Below are 14 crystals of space group P4/mmm with their maximum zone-centre phonon frequency without LO shift and minimum optical phonon frequency, calculated with SevenNet-l3i5 using SevenNet. The mean atomic mass is set by the formula alone, not by the calculations.

```
crystal    mean atomic mass (u)  max. phonon at Γ, no LO shift (cm⁻¹)  min. optical phonon at Γ (cm⁻¹)
CuAgF2                       52                                 260.4                          -170.57
BaCaSn2O6                    51                                 751.5                          -127.17
NbRhIr2                     145                                 191.6                            84.31
La2TiFeO6                    48                                 694.9                          -222.09
SrCaCu2O4                    40                                 527.0                           105.29
La2AlBiO6                    61                                 755.8                          -287.49
Ca2ScNbO6                    31                                 781.7                          -198.85
Hf2InAuO6                    76                                 714.3                          -190.84
Ti2InS4I                     58                                 303.9                           -34.46
Ti2TaAl3                     60                                 305.4                            72.87
NiAuSn4                     122                                 114.1                            24.11
LuYAl2O6                     41                                 806.5                          -266.07
CoPt                        127                                 223.4                           133.19
NbGaSn2O6                    50                                 707.3                          -196.84
```

Crystals with a higher minimum optical phonon frequency tend to have a lower maximum zone-centre phonon frequency without LO shift. BaCaSn2O6 and La2TiFeO6 run the other way. The minimum optical phonon frequency of BaCaSn2O6, at -127.17 cm⁻¹, is higher than the -222.09 cm⁻¹ of La2TiFeO6, yet the maximum zone-centre phonon frequency without LO shift of BaCaSn2O6 is higher, at 751.5 cm⁻¹ against 694.9 cm⁻¹.

Here is a further case. CuAgF2 has a minimum optical phonon frequency of -170.57 cm⁻¹ and a maximum zone-centre phonon frequency without LO shift of 260.4 cm⁻¹. SrCaCu2O4 has a higher minimum optical phonon frequency of 105.29 cm⁻¹, yet its maximum zone-centre phonon frequency without LO shift is higher, at 527.0 cm⁻¹. The range of minimum optical phonon frequency runs from -287.49 cm⁻¹ for La2AlBiO6 up to 133.19 cm⁻¹ for CoPt. The table lists imaginary frequencies as negative numbers. A structure with one of them is not stable in this form.